# Calculated minimum direct gaps of crystals that contain indium

Below are the minimum direct gaps of 9 crystals that contain indium, as calculated using WC in SIESTA 5.4.2. Relaxed structures from r2SCAN served as the starting point for these calculations. Mean atomic mass is included for reference. It is set by the formula and is not a calculated quantity.

<table>
<tr><th>crystal</th><th>mean atomic mass (u)</th><th>minimum direct gap (eV)</th></tr>
<tr><td>HfIn4Si2GeO14 (Cm)</td><td>45.03</td><td>2.34</td></tr>
<tr><td>Mg2VInO6 (Cc)</td><td>31.04</td><td>2.19</td></tr>
<tr><td>ScAlIn2N4 (I-4)</td><td>44.70</td><td>1.97</td></tr>
<tr><td>Al2Ga3InN6 (Cm)</td><td>38.50</td><td>1.70</td></tr>
<tr><td>GaInO3 (R3c)</td><td>46.51</td><td>1.69</td></tr>
<tr><td>AlIn2BN4 (I-4)</td><td>40.43</td><td>1.59</td></tr>
<tr><td>Y5InN6 (P2/m)</td><td>53.62</td><td>0.55</td></tr>
<tr><td>Al2In4As5P (P3m1)</td><td>76.57</td><td>0.33</td></tr>
<tr><td>In5BN6 (R3)</td><td>55.75</td><td>0.22</td></tr>
</table>

Crystals whose minimum direct gap is larger mostly show a lower mean atomic mass. Compare HfIn4Si2GeO14 with Al2Ga3InN6: minimum direct gap 2.34 eV against 1.70 eV, mean atomic mass 45.03 u against 38.50 u. Here the larger minimum direct gap comes with a higher mean atomic mass, contrary to the tendency. HfIn4Si2GeO14 shows the largest minimum direct gap in the table, at 2.34 eV, whilst In5BN6 shows the smallest, at 0.22 eV.